Below are 8 crystals that contain hafnium with their bulk modulus, Young's modulus and minimum optical phonon frequency, each calculated with MACE-MPA-0 using MACE 0.3.16.

```json
[
  {"crystal": "HfCrC2 (R-3m)", "bulk modulus (GPa)": 268, "Young's modulus (GPa)": 401.11, "min. optical phonon at Γ (cm⁻¹)": 143},
  {"crystal": "Hf2CoNi3Si4 (C222)", "bulk modulus (GPa)": 167, "Young's modulus (GPa)": 211.02, "min. optical phonon at Γ (cm⁻¹)": 75},
  {"crystal": "Hf2Ta3MoC6 (Cm)", "bulk modulus (GPa)": 337, "Young's modulus (GPa)": 545.75, "min. optical phonon at Γ (cm⁻¹)": 67},
  {"crystal": "HfMo2SnO8 (P-4m2)", "bulk modulus (GPa)": 210, "Young's modulus (GPa)": 209.56, "min. optical phonon at Γ (cm⁻¹)": 55},
  {"crystal": "HfCdCu2O4 (C2/m)", "bulk modulus (GPa)": 101, "Young's modulus (GPa)": 75.68, "min. optical phonon at Γ (cm⁻¹)": 50},
  {"crystal": "ZrHfTaN3 (P-3m1)", "bulk modulus (GPa)": 294, "Young's modulus (GPa)": 274.88, "min. optical phonon at Γ (cm⁻¹)": 43},
  {"crystal": "Zr4Hf3Pb (Pmm2)", "bulk modulus (GPa)": 101, "Young's modulus (GPa)": 98.88, "min. optical phonon at Γ (cm⁻¹)": 43},
  {"crystal": "HfGeO4 (F-43m)", "bulk modulus (GPa)": 93, "Young's modulus (GPa)": 48.19, "min. optical phonon at Γ (cm⁻¹)": -57}
]
```

The Young's modulus spans from 48.19 GPa for HfGeO4 to 545.75 GPa for Hf2Ta3MoC6. The bulk modulus and the Young's modulus tend to move in the same direction here, so crystals with a higher bulk modulus generally have a higher Young's modulus. The trend does not hold for HfMo2SnO8 and Hf2CoNi3Si4. With 210 GPa against 167 GPa, HfMo2SnO8 has the higher bulk modulus, and still its Young's modulus, at 209.56 GPa, is lower than that of Hf2CoNi3Si4, at 211.02 GPa. The table lists imaginary phonon frequencies as negative numbers. A structure with any of these is not stable in the form shown.